We calculate the maximum atomic spin moment, volume per atom and formation energy of 7 crystals of space group R-3 that contain oxygen with PBE+U in VASP 6.6.1 and collect the values in the table below. Unlike the other columns, the mean atomic mass follows directly from the formula.

| crystal | max. spin moment of an atom (μB) | mean atomic mass (u) | volume per atom (Å³) | formation energy (eV/atom) |
|---|---|---|---|---|
| La2MnCdO6 | 3.1 | 54.12 | 13.4 | -2.80 |
| Mn8TlO13 | 4.0 | 38.72 | 11.7 | -1.86 |
| Mn6WO12 | 4.0 | 37.13 | 10.9 | -2.01 |
| Mn4Cr3CdO12 | 3.9 | 34.01 | 10.5 | -1.91 |
| CaCrB2O6 | 2.2 | 20.97 | 10.5 | -2.77 |
| LuVB2O6 | 1.9 | 34.35 | 10.3 | -3.15 |
| Cr7PtO12 | 3.1 | 37.55 | 10.1 | -1.95 |

- Of all entries, Mn8TlO13 reaches the highest formation energy (-1.86 eV/atom), while LuVB2O6 stays at the lowest (-3.15 eV/atom).
- The table shows a tendency for the formation energy to increase with the maximum atomic spin moment.
- Mn6WO12 breaks the pattern relative to Mn4Cr3CdO12. Its maximum atomic spin moment is larger (4.0 μB against 3.9 μB), and still its formation energy is lower (-2.01 eV/atom against -1.91 eV/atom).
- We split the table: the 4 crystals that contain manganese average -2.15 eV/atom in formation energy, the others -2.62 eV/atom.